For 8 crystals that contain carbon, density, density of states near the Fermi level and volume per atom were calculated with PBEsol, using Quantum ESPRESSO. The results are collected below. The mean atomic mass needs no calculation, since it follows from each formula.

| crystal | structure | density (g/cm³) | mean atomic mass (u) | DOS within 0.2 eV of the Fermi level (states/eV per atom) | volume per atom (Å³) |
|---|---|---|---|---|---|
| ZrTi5C2N2 | C2 | 5.4 | 38.26 | 0.76 | 11.85 |
| W2MoSi3C3 | I4mm | 9.5 | 64.88 | 0.38 | 11.30 |
| Zr2Hf3C5 | Immm | 10.4 | 77.80 | 0.14 | 12.43 |
| Ta3Nb2C5 | R3m | 10.0 | 78.87 | 0.44 | 13.10 |
| TiTa3C4 | Pm-3m | 12.4 | 79.85 | 0.29 | 10.71 |
| Ta3MoC4 | Pm-3m | 13.3 | 85.86 | 0.40 | 10.74 |
| ZrTa4C5 | R-3m | 12.9 | 87.51 | 0.28 | 11.24 |
| Au6Si2C | P-62m | 14.2 | 138.89 | 0.36 | 16.21 |

A higher mean atomic mass tends to come with a higher density. Ta3Nb2C5 and Zr2Hf3C5 go against this. Ta3Nb2C5 has the higher mean atomic mass (78.87 u against 77.80 u), yet its density, 10.0 g/cm³, is lower than that of Zr2Hf3C5, 10.4 g/cm³. Although the atoms of Ta3Nb2C5 are heavier than those of Zr2Hf3C5, Ta3Nb2C5 is less dense. The reason is its larger volume per atom, 13.10 Å³ compared with 12.43 Å³. Density is mean atomic mass divided by volume per atom, so the extra volume outweighs the extra mass.